## Films with (0001) faces that contain oxygen: calculated ionisation energy and band gap

This table covers 8 films with (0001) faces that contain oxygen. The columns give ionisation energy and band gap, calculated with PBE+D3(BJ) using GPAW. The crystal structures were relaxed beforehand with PBEsol.

| crystal | crystal structure | film | ionisation energy (eV) | band gap (eV) |
|---|---|---|---|---|
| Se2C5O8(0001) | – | 8 Å, Se at the surface | 4.680 | 1.5 |
| Si2SeO3(0001) | – | 7 Å, Se at the surface | 6.437 | 2.4 |
| C5S2O8(0001) | – | 8 Å, S at the surface | 5.795 | 2.5 |
| GeO2(0001) | P3_121 | 7.6 Å | 8.027 | 2.8 |
| Si2SO3(0001) | – | 7 Å, S at the surface | 7.147 | 2.9 |
| SiO2(0001) | P3_221 | 5.5 Å | 8.253 | 3.6 |
| Al2O3(0001) | R-3c | 8.7 Å | 6.617 | 4.9 |
| CO2(0001) | – | 8 Å, O at the surface | 8.759 | 5.3 |

For the ionisation energy, Se2C5O8(0001) marks the low end of the table and CO2(0001) the high end. As a tendency, a larger band gap goes with a higher ionisation energy. One exception involves Al2O3(0001) and GeO2(0001). Of the two, Al2O3(0001) has the larger band gap, 4.9 eV to 2.8 eV. Its ionisation energy, at 6.617 eV, is lower than the 8.027 eV of GeO2(0001).